# Calculated volume per atom and density for crystals that contain selenium

The unnamed code was used with PBE to calculate volume per atom and density. The calculations cover 12 crystals that contain selenium. The table below gives the results. The mean atomic mass is not a calculated result. It follows directly from the chemical formula.

```
crystal   structure  mean atomic mass (u)  volume per atom (Å³)  density (g/cm³)
Mg7Se         P-6m2                    31                  22.4             2.31
Si3Se2         R-3c                    48                  28.6             2.81
BSe2         P4/nmm                    56                  17.3             5.40
Ti2SiSe2     P6/mmm                    56                  27.7             3.38
Zn3BeSe4      I-42m                    65                  21.8             4.96
SiSn2Se4     I4/mmm                    83                  25.1             5.50
InSe2        P6/mmm                    91                  25.7             5.87
MgHgSe2       P-4m2                    96                  28.7             5.54
WSe2          F-43m                   114                  19.9             9.51
WSe2           Fmmm                   114                  21.6             8.76
Bi2Se3        P-62m                   131                  34.1             6.38
Hg2Se          Fmmm                   160                  27.0             9.85
```

The largest volume per atom in the table is that of Bi2Se3, 34.1 Å³. The smallest is that of BSe2, 17.3 Å³. In this table, the volume per atom and the mean atomic mass show no clear relation.